**Table: ionisation energy, band gap and surface energy of films with (11-20) faces**

The 15 films with (11-20) faces in the following table were each treated with r2SCAN in VASP, and the table shows the calculated ionisation energy, band gap and surface energy.

```
crystal             crystal structure   film  ionisation energy (eV)  band gap (eV)  surface energy (J/m²)
ZnHg4Te5(11-20)                   R3m  6.8 Å                     5.2           1.15                   0.18
MgBeHgS3(11-20)                  P3m1  5.8 Å                     6.0           2.47                   0.34
MgTe(11-20)                  wurtzite  9.1 Å                     6.2           3.35                   0.35
Cd3Hg2Se2S3(11-20)                R3m  6.4 Å                     5.8           1.53                   0.35
Li5NCl2(11-20)                   R-3m  5.4 Å                     3.2           2.00                   0.51
In4CdP4Se(11-20)                  R3m  8.4 Å                     5.5           1.54                   0.63
Ge3Sn2C(11-20)                   P3m1  3.9 Å                     4.7           0.52                   0.64
Al3Ga2As5(11-20)                  R3m  4.0 Å                     5.7           2.13                   0.64
GaP(11-20)                   wurtzite  3.8 Å                     6.0           2.23                   0.67
MgS2(11-20)                      R-3m  9.8 Å                     5.2           1.46                   0.68
Si4C(11-20)                       R3m  3.5 Å                     5.2           0.80                   0.71
NaYS2(11-20)                     R-3m  7.9 Å                     5.2           2.85                   0.92
La2ZnNiO6(11-20)                  R-3  5.5 Å                     6.3           0.55                   1.23
ScAlO3(11-20)                     R-3  5.0 Å                     6.4           4.04                   1.61
ZnMoN2(11-20)                P6_3/mmc  4.3 Å                     4.4           0.28                   2.57
```

The band gap and the surface energy do not appear to be related in any clear way for these crystals. The highest surface energy here is that of ZnMoN2(11-20), 2.57 J/m², and the lowest is found for ZnHg4Te5(11-20), 0.18 J/m².